Calculated minimum direct gaps for a set of crystals of space group Cm

Tabulated are calculated minimum direct gaps (PBE+D4, VASP) for 7 crystals of space group Cm. The underlying crystal structures were obtained by relaxation with PBE. Mean atomic masses derive from the chemical formulas, not from the calculations.

\begin{tabular}{lrr}
\hline
crystal & mean atomic mass (u) & minimum direct gap (eV) \\
\hline
AlGaIn2N4 & 47.8 & 0.728 \\
GaInO3 & 46.5 & 1.183 \\
Zn6Al3GaO12 & 33.4 & 1.455 \\
Hg4B3SbO10 & 62.0 & 1.547 \\
Cd4B3SbO10 & 42.4 & 2.683 \\
Zn4B3SbO10 & 32.0 & 3.007 \\
Ca4B3SbO10 & 26.4 & 3.680 \\
\hline
\end{tabular}

Extremes of minimum direct gap: Ca4B3SbO10 at 3.680 eV and AlGaIn2N4 at 0.728 eV. Crystals with a higher mean atomic mass mostly have a smaller minimum direct gap.

Compared with GaInO3, Hg4B3SbO10 has a higher mean atomic mass, 62.0 u against 46.5 u, but a larger minimum direct gap, 1.547 eV against 1.183 eV. Averaged over the 4 crystals that contain boron, the minimum direct gap is 2.729 eV. The remaining crystals average 1.122 eV. Replacing one element by its heavier group neighbours lowers the minimum direct gap each time: Zn4B3SbO10 3.007 eV, Cd4B3SbO10 2.683 eV, Hg4B3SbO10 1.547 eV. Whether every one of these crystals can be made is not shown by these calculations. Some exist only on paper.